All values below come from PBE calculations in VASP and give the mean nearest-neighbour distance and surface energy of 16 films with (110) faces that contain tellurium.

| crystal | crystal structure | film | mean nearest-neighbour distance (Å) | surface energy (J/m²) |
|---|---|---|---|---|
| BaTe(110) | rock salt | 22.6 Å | 3.48 | 0.50 |
| PbTe(110) | rock salt | 7.0 Å | 3.20 | 0.43 |
| CsKTe3(110) | Cmc2_1 | 6.9 Å | 3.15 | 0.13 |
| Na2Te(110) | antifluorite | 12.9 Å | 3.12 | 0.27 |
| SnTe(110) | rock salt | 11.3 Å | 3.09 | 0.32 |
| Pb2TeS(110) | P4/mmm | 9.5 Å | 3.00 | 0.16 |
| CdTe(110) | rock salt | 8.6 Å | 2.87 | 0.25 |
| AgInTe2(110) | I-42d | 7.0 Å | 2.77 | 0.22 |
| Sb4Te3Se3(110) | C2/m | 7.0 Å | 2.71 | 0.14 |
| MgZnTe2(110) | Pmc2_1 | 11.6 Å | 2.67 | 0.24 |
| ZnTe(110) | zinc blende | 13.1 Å | 2.64 | 0.24 |
| Sn2TeS3(110) | Imm2 | 16.3 Å | 2.63 | 0.22 |
| InCuTe2(110) | I-42d | 4.5 Å | 2.61 | 0.24 |
| AlCuTe2(110) | I-42d | 8.6 Å | 2.57 | 0.32 |
| ScCoTe(110) | half-Heusler | 6.4 Å | 2.52 | 1.14 |
| ReMoTe2S2(110) | Imm2 | 10.2 Å | 2.48 | 0.41 |

In this set, mean nearest-neighbour distances do not follow surface energies in any clear way. The surface energy ranges from 0.13 J/m² for CsKTe3(110) to 1.14 J/m² for ScCoTe(110).